**Overview of minimum direct gaps for crystals that contain gallium**

I've put the minimum direct gaps of 20 crystals that contain gallium into the table below. The figures come from PBE calculations run in CP2K 2026.2. The crystal structures themselves come from an earlier relaxation with LDA. I worked out the mean atomic mass from each formula, so it isn't a product of the calculations.

```
crystal	minimum direct gap (eV)	mean atomic mass (u)
Ga2CdS4 (I-4)	2.4	54
AlGaInN3 (P2_1)	1.9	42
AlGa2As3 (P3m1)	0.9	65
Sc4GaN5 (R-3m)	1.3	32
AgGaS2 (I-42d)	1.0	60
AlGa2P3 (P3m1)	1.6	43
GaSb (zinc blende)	0.3	96
Ga2InAs3 (Imm2)	0.2	80
Ba2YGaTe5 (Cmc2_1)	0.3	119
Ga3AsP2 (P3m1)	1.4	58
GaInO3 (P6_3/mmc)	2.0	47
AlGa2Sb3 (P3m1)	0.3	89
RbGaF4 (I-4m2)	5.3	39
ScGaN2 (R-3m)	2.9	36
Sc3GaInN5 (R3m)	1.7	39
GaIn3O6 (R3)	1.7	51
GaCuTeSe (I2_12_12_1)	0.2	85
AlGa2N3 (P3m1)	2.5	35
Sc3GaO6 (R3)	4.5	30
LiGaO2 (R-3m)	4.6	27
```

Going down the group in the series AlGa2N3 2.5 eV, AlGa2P3 1.6 eV, AlGa2As3 0.9 eV, AlGa2Sb3 0.3 eV, the minimum direct gap falls at every step. In most cases a larger minimum direct gap goes with a lower mean atomic mass, although there are exceptions.

Ga2CdS4 has a larger minimum direct gap than Sc4GaN5 (2.4 eV against 1.3 eV), but its mean atomic mass, 54 u, is higher than that of Sc4GaN5, 32 u. The 4 crystals that contain oxygen have a mean minimum direct gap of 3.2 eV, compared with 1.5 eV for the rest.